We now look at 10 point defects in crystals that contain tellurium. Their gap between filled and empty levels and defect formation energy, as given below, come from PBE calculations carried out in Quantum ESPRESSO.

```
crystal       crystal structure                                                                        defect  gap between filled and empty levels (eV)  defect formation energy (eV)
Cd4Hg2Te5S                 P3m1                             Hg-on-Te antisite (site 4 of 5), cell of 36 atoms                                      0.00                          2.34
BiSbTe2Se                     –                                           Bi vacancy, sheet, cell of 19 atoms                                      0.00                          2.00
GeTe                        R3m                                                  Te vacancy, cell of 31 atoms                                      0.00                          2.27
Hg2TeS                    P-4m2  Hg-on-Te antisite, −0.5% biaxial strain in the (001) plane, cell of 32 atoms                                      0.03                          0.94
Bi2Sb2Te3Se3                  –                            Te vacancy (next to 3 Bi), sheet, cell of 19 atoms                                      0.16                          1.08
CaTe                  rock salt                                                  Te vacancy, cell of 31 atoms                                      0.24                          4.05
Bi3SbTe6                      –                      Sb-on-Bi antisite (site 3 of 3), sheet, cell of 20 atoms                                      0.75                          0.30
MgCdTe2                     R3m                                           Te-on-Mg antisite, cell of 28 atoms                                      0.81                          3.02
CdPb5TeS5                    Cm                                    Pb vacancy (site 5 of 5), cell of 23 atoms                                      0.81                          1.80
Cd3Te2Se                   P3m1                                                  Se vacancy, cell of 23 atoms                                      0.86                          2.53
```

In this table, the defect formation energy and the gap between filled and empty levels show no clear relation to each other. The defect formation energy ranges from 0.30 eV for the Sb-on-Bi antisite in Bi3SbTe6 up to 4.05 eV for the Te vacancy in CaTe.

We treat the defects as neutral, and we take the pure elements as the reservoir for atoms that are added or removed.